For this exercise, the mean nearest-neighbour distance and density of 8 crystals of space group P6_3/mmc that contain tungsten were calculated with PBEsol, using VASP, and collected in the table below. Unlike the other columns, the mean atomic mass was not calculated but taken from the chemical formula.

```
crystal,mean atomic mass (u),mean nearest-neighbour distance (Å),density (g/cm³)
Ga2W,107.76,2.5117,10.940
Zr2WC,94.57,2.4473,9.813
NbW2C3,82.77,2.0914,11.248
TaW3C2,126.08,2.2547,16.408
CrWN2,65.96,2.0858,12.057
Mn2W,97.91,2.4303,13.538
TiW3C2,103.90,2.2478,13.741
Hf9W4S,169.56,2.7018,14.552
```

Reading down the column, we found the largest mean nearest-neighbour distance for Hf9W4S (2.7018 Å) and the smallest mean nearest-neighbour distance for CrWN2 (2.0858 Å). Crystals with a larger mean nearest-neighbour distance mostly had a higher mean atomic mass as well, though the tendency was not strict. This did not hold for Zr2WC and TaW3C2. Although the mean nearest-neighbour distance was larger for Zr2WC (2.4473 Å) than for TaW3C2 (2.2547 Å), the mean atomic mass of Zr2WC (94.57 u) was lower than that of TaW3C2 (126.08 u).